With LDA in GPAW 26.7.0, the minimum direct gaps were calculated for 15 crystals that contain tellurium. The results are listed in the table. For the structures, an earlier relaxation with rev-vdW-DF2 was used. The mean atomic mass is fixed by the formula. It is not obtained from the calculations.

```
crystal	structure	mean atomic mass (u)	minimum direct gap (eV)
GeSnSb4Te8	P2/m	121	0.18
GeSb2Te3Se	Cm	111	0.23
AlInTeSe	P3m1	87	0.25
GeSnTe2	P2_1/m	112	0.28
Ge2BiSb3Te8	Cm	124	0.28
GeBiSbTe4	R3m	131	0.33
GeSnTeSe	R3m	99	0.34
GaBiTeSe2	Cm	113	0.53
ZnPbTe2	P-6m2	132	0.59
W4Te2Se3S3	P3m1	110	0.85
WTeSe	Pnnm	130	0.88
Mo2Te3S	Cm	101	0.93
Sc4CdTe7	P-3m1	99	0.99
W2TeSe3	P3m1	122	1.13
HgWTeO6	P-42_1m	68	2.53
```

A clear link between mean atomic mass and minimum direct gap is not seen here. If only the 4 crystals that contain tungsten are taken, the mean minimum direct gap is 1.35 eV. For the others, the mean is 0.45 eV. Of all entries, the minimum direct gap of HgWTeO6 is largest (2.53 eV). That of GeSnSb4Te8 is smallest (0.18 eV).